## Crystals that contain manganese and their density, volume per atom and maximum atomic spin moment

Here are 11 crystals that contain manganese. The columns show density, volume per atom and maximum atomic spin moment. These are calculated values. The method is PBEsol, and the program is GPAW. The mean atomic mass is known from the formula alone. The calculations do not produce it.

```
crystal	structure	mean atomic mass (u)	density (g/cm³)	volume per atom (Å³)	max. spin moment of an atom (μB)
BaSrMnWO6	F-43m	56	7.1	13.15	4.135
MnSe	R-3m	67	6.0	18.63	3.979
MnIn2AgSe4	I-42m	89	5.4	27.08	3.816
MnAlAu2	Heusler	119	12.6	15.73	3.605
MnCoSb	half-Heusler	79	7.8	16.72	3.091
Mn2Au	Fmmm	102	11.9	14.28	3.036
LaMnO3	cubic perovskite	48	7.0	11.41	3.028
CsNaMnH6	F-43m	24	2.6	15.68	2.985
MnGaFeCo	F-43m	60	8.8	11.26	2.385
Mn3Fe3Sn2	P-6m2	71	8.9	13.23	1.861
MnHg2Ge2	Fmmm	120	10.4	19.27	0.778
```

A higher mean atomic mass mostly goes with a higher density. The link is not strict. MnIn2AgSe4 and MnGaFeCo break this trend. MnIn2AgSe4 has the higher mean atomic mass of the two, 89 u against 60 u. Yet its density is lower: 5.4 g/cm³ against 8.8 g/cm³. Density depends on two things: mean atomic mass and volume per atom. MnIn2AgSe4 wins on mass, since its atoms are heavier. It loses on volume, at 27.08 Å³ against 11.26 Å³ for MnGaFeCo. The volume wins, so MnIn2AgSe4 is less dense. The top value of the density belongs to MnAlAu2: 12.6 g/cm³. The bottom value belongs to CsNaMnH6: 2.6 g/cm³.